### A table of crystals that contain silicon with their Poisson's ratio and density of states near the Fermi level

The table below lists the Poisson's ratio and density of states near the Fermi level of 6 crystals that contain silicon, as calculated with PBE in VASP 6.6.1.

| crystal | structure | Poisson's ratio | DOS within 0.2 eV of the Fermi level (states/eV per atom) |
|---|---|---|---|
| NbVSi2 | Pmmm | 0.299 | 0.64 |
| TaNbSi2 | P4/mmm | 0.320 | 0.65 |
| ZrSiO | P4/nmm | 0.234 | 0.18 |
| MoSi3C4 | P3m1 | 0.230 | 0.18 |
| SrZnSi3 | I4mm | 0.289 | 0.31 |
| PtSi | rock salt | 0.423 | 0.43 |

A higher Poisson's ratio is generally accompanied by a higher density of states near the Fermi level in this table. One exception is PtSi. Its Poisson's ratio of 0.423 exceeds the 0.299 of NbVSi2, while its density of states near the Fermi level, at 0.43 states/eV per atom, is lower than that of NbVSi2, at 0.64 states/eV per atom.